### Calculated density and lattice parameter a of crystals of space group Pm-3m that contain boron

The density and lattice parameter a shown below were not measured but calculated, with LDA in CP2K 2026.2, for 8 crystals of space group Pm-3m that contain boron. One column needs no calculation at all: the mean atomic mass comes straight from the formula of each crystal.

\begin{tabular}{lrrr}
\hline
crystal & mean atomic mass (u) & density (g/cm³) & a (Å) \\
\hline
YB6 & 22.0 & 3.88 & 4.036 \\
Sc3InB & 52.1 & 4.50 & 4.581 \\
Sc3PbB & 70.6 & 6.14 & 4.570 \\
LaB6 & 29.1 & 4.90 & 4.102 \\
MgNi3B & 42.2 & 6.51 & 3.777 \\
Sc3SnB & 52.9 & 4.66 & 4.550 \\
CaB6 & 15.0 & 2.54 & 4.092 \\
Sc3BBi & 70.9 & 6.16 & 4.573 \\
\hline
\end{tabular}

- If we sort the table by lattice parameter a, Sc3InB comes out on top with 4.581 Å, and MgNi3B sits at the bottom with 3.777 Å.
- There is a clear trend between the mean atomic mass and the lattice parameter a. On the whole, the crystals with a higher mean atomic mass also show a larger lattice parameter a.
- The comparison of Sc3PbB with Sc3InB goes against the trend. Although Sc3PbB has the higher mean atomic mass of the two, 70.6 u rather than 52.1 u, its lattice parameter a is smaller: 4.570 Å against 4.581 Å.
- The mean lattice parameter a is 4.569 Å for the 4 crystals that contain scandium and 4.002 Å for the crystals that remain.